## The outward shift of the neighbours, defect formation energy, maximum shift of a host atom and gap between filled and empty levels of point defects in crystals that contain aluminium

For 11 point defects in crystals that contain aluminium, the outward shift of the neighbours, defect formation energy, maximum shift of a host atom and gap between filled and empty levels given below were calculated with PBEsol using VASP 6.6.1.

```
crystal,crystal structure,defect,mean outward shift of neighbours (Å),defect formation energy (eV),max. shift of a host atom (Å),gap between filled and empty levels (eV)
Al2SbAs,C222,"Sb vacancy (site 1 of 2), cell of 23 atoms",-0.252,3.24,0.899,0.000
TaAlO4,C2/m,"Ta-on-Al antisite, cell of 36 atoms",0.115,3.09,0.394,0.795
AlInCdO4,R3m,"In-on-Al antisite, cell of 28 atoms",0.186,3.73,0.316,0.976
AlFeBi2O6,R3,"Fe vacancy, cell of 39 atoms",0.134,3.36,0.315,0.231
ScAl2InO6,R3,"Al vacancy (site 1 of 2), cell of 39 atoms",0.225,12.16,0.263,0.000
AlInO3,R3c,"Al-on-In antisite, cell of 40 atoms",-0.159,-3.13,0.227,2.555
Al2GaInN4,Pm,"Al-on-In antisite, cell of 32 atoms",-0.199,-3.22,0.210,2.127
AlGa5PN5,R3,"N vacancy (site 3 of 3), cell of 23 atoms",-0.038,3.66,0.181,0.000
AlIn4As5,Imm2,"Al-on-In antisite (site 1 of 2), cell of 30 atoms",-0.138,-0.43,0.145,0.066
AlGa5N6,Cm,"N vacancy (site 6 of 6), cell of 23 atoms",-0.069,3.71,0.092,0.000
Al2In2AsP3,Pm,"P-on-As antisite, cell of 32 atoms",-0.061,-0.24,0.066,1.038
```

In most pairs of crystals, the one whose defect formation energy is higher has the smaller gap between filled and empty levels. The In-on-Al antisite in AlInCdO4 has a higher defect formation energy than the Sb vacancy in Al2SbAs (3.73 eV against 3.24 eV), yet its gap between filled and empty levels is larger, at 0.976 eV against 0.000 eV. Averaged over the 6 crystals that contain indium, the gap between filled and empty levels is 1.127 eV, compared with 0.205 eV for the remaining entries.

The defects are neutral, and their energies refer to atoms exchanged with the pure elements.